Films with (110) faces that contain carbon compared by mean nearest-neighbour distance and density of states near the Fermi level

None of the values in this table are measured. The mean nearest-neighbour distance and density of states near the Fermi level of these 9 films with (110) faces that contain carbon come from PBE calculations carried out in the unnamed code.

```
crystal          crystal structure                     film  mean nearest-neighbour distance (Å)  DOS within 0.2 eV of the Fermi level (states/eV per atom)
La3Ce2C10(110)                   –  14 Å, Ce at the surface                                 1.75                                                        1.1
Ta2Nb4C3(110)                 C2/m                    9.2 Å                                 2.14                                                        0.6
TaVC2(110)                  P4/mmm                    8.6 Å                                 2.07                                                        0.6
Sc2CN(110)                  P4/mmm                    4.6 Å                                 2.21                                                        0.6
HfTa2Mo2C5(110)               C2/m                   11.9 Å                                 2.10                                                        0.4
LaC2(110)                        –  14 Å, La at the surface                                 1.74                                                        0.3
La3Y2C10(110)                    –   14 Å, Y at the surface                                 1.73                                                        0.3
Hf3TiC2N2(110)                P4mm                    9.1 Å                                 2.16                                                        0.2
Hf3CN2(110)                 I4/mmm                    9.2 Å                                 2.20                                                        0.2
```

In this table there is no clear relation between density of states near the Fermi level and mean nearest-neighbour distance. If we sort the table by mean nearest-neighbour distance, Sc2CN(110) comes out on top with 2.21 Å and La3Y2C10(110) at the bottom with 1.73 Å.